### Defect formation energy and outward shift of the neighbours of point defects in crystals that contain silicon

For 11 point defects in crystals that contain silicon I computed the defect formation energy and outward shift of the neighbours with MACE-MPA-0 in MACE, and the results are collected in the table below.

| crystal | crystal structure | defect | defect formation energy (eV) | mean outward shift of neighbours (Å) |
|---|---|---|---|---|
| SiGe4SnN8 | I-4 | Si-on-Ge antisite, cell of 28 atoms | -2.21 | -0.101 |
| TiSiC2 | P3m1 | Ti-on-Si antisite (site 4 of 4), cell of 48 atoms | 0.31 | 0.098 |
| MoSi2 | P6_222 | Mo vacancy, cell of 26 atoms | 1.45 | -0.047 |
| TiTaSi2 | R-3m | Si vacancy, cell of 27 atoms | 1.65 | 0.021 |
| VSi3C4 | P3m1 | C vacancy (site 2 of 4), cell of 31 atoms | 1.76 | -0.070 |
| Pd5PtSi3 | Amm2 | Si-on-Pt antisite, cell of 36 atoms | 1.85 | -0.022 |
| Si6Ge5Sn | P3m1 | Si vacancy (site 4 of 6), cell of 35 atoms | 2.37 | -0.523 |
| LuMnCoSi2 | I-4m2 | Lu-on-Co antisite, cell of 25 atoms | 2.98 | 0.290 |
| Si2GeO6 | C2 | O vacancy (site 1 of 3), cell of 35 atoms | 4.72 | -0.297 |
| YScSi2O7 | C2 | O vacancy (site 3 of 4), cell of 32 atoms | 5.97 | -0.342 |
| ZnSiO3 | C2/m | Zn-on-Si antisite, cell of 30 atoms | 7.08 | 0.257 |

Of all the entries, the Zn-on-Si antisite in ZnSiO3 shows the highest defect formation energy (7.08 eV) and the Si-on-Ge antisite in SiGe4SnN8 the lowest (-2.21 eV). In this table the defect formation energy and the outward shift of the neighbours show no clear relation to each other. All defects here are neutral, with energies given for atoms exchanged with the pure elements.